The following table contains band gap, effective electron mass, minimum optical phonon frequency and effective hole mass for 10 crystals that contain fluorine. The values were calculated with the unnamed code at the r2SCAN level.

| crystal | structure | band gap (eV) | electron mass (mₑ) | min. optical phonon at Γ (cm⁻¹) | hole mass (mₑ) |
|---|---|---|---|---|---|
| BaCdBiF | P4/nmm | 0.5 | 0.183 | 35 | 0.282 |
| Sr2Au2SeSF2 | P4mm | 0.7 | 0.297 | -104 | 0.657 |
| BaYSe2F | P4/mmm | 2.0 | 0.348 | 47 | 0.474 |
| Tl2SiF6 | Fm-3m | 5.4 | 0.544 | 46 | 1.193 |
| SrCa2F6 | P-3m1 | 7.7 | 0.552 | 98 | 2.567 |
| CaF2 | fluorite | 8.0 | 0.562 | 263 | 2.005 |
| La4N3F3 | P2/m | 1.3 | 0.660 | -76 | 1.563 |
| BaF2 | Pnma | 7.7 | 0.770 | 43 | 2.377 |
| PbF2 | Pnma | 4.8 | 0.849 | 24 | 1.766 |
| Ca3PbF8 | Pm-3m | 5.5 | 1.103 | 106 | 2.273 |

Crystals with a larger band gap tend to have a higher minimum optical phonon frequency as well. Against this trend, the minimum optical phonon frequency of La4N3F3 (-76 cm⁻¹) is lower than that of BaCdBiF (35 cm⁻¹), even though the band gap of La4N3F3 (1.3 eV) is larger than that of BaCdBiF (0.5 eV). For BaF2 relative to BaYSe2F, too, the tendency is not observed. With 7.7 eV against 2.0 eV, the band gap of BaF2 is larger, whereas its minimum optical phonon frequency of 43 cm⁻¹ is lower than the value of 47 cm⁻¹ found for BaYSe2F. The 3 crystals that contain calcium have a mean minimum optical phonon frequency of 156 cm⁻¹, the others one of 2 cm⁻¹. Of all entries, the minimum optical phonon frequency is highest for CaF2 (263 cm⁻¹) and lowest for Sr2Au2SeSF2 (-104 cm⁻¹). A negative entry in the phonon table stands for an imaginary frequency. The presence of an imaginary frequency shows that the structure is not stable in this form. It cannot be concluded from calculations of this kind that all of these crystals can be made. Some exist only on paper.